The following table gives calculated values for 8 crystals of two elements: the maximum zone-centre phonon frequency without LO shift, volume per atom and minimum optical phonon frequency, obtained with r2SCAN+rVV10 in VASP.

```
crystal          max. phonon at Γ, no LO shift (cm⁻¹)  volume per atom (Å³)  min. optical phonon at Γ (cm⁻¹)
AlS (R-3m)                                     502.04                 21.82                               92
BN (P6_3/mmc)                                 1367.81                  8.85                               54
VTe2 (P6_3/mmc)                                291.55                 26.36                               18
B2O3 (R-3c)                                   1291.87                  9.60                               43
BN (Fmm2)                                     1363.86                  8.88                              765
SiS2 (Ibam)                                    622.51                 24.19                               82
SnSe (P4/nmm)                                  142.13                 27.88                               57
MoO3 (P2_1/m)                                 1039.04                 12.30                              101
```

As a tendency, a larger volume per atom goes with a lower maximum zone-centre phonon frequency without LO shift. A few crystals may depart from it. Not every pair follows the tendency. SiS2 has the larger volume per atom (24.19 Å³, compared with 21.82 Å³ for AlS), yet its maximum zone-centre phonon frequency without LO shift is higher (622.51 cm⁻¹, compared with 502.04 cm⁻¹). If we take only the 3 crystals that contain boron, the mean volume per atom is 9.11 Å³. The crystals outside this group give a mean of 22.51 Å³.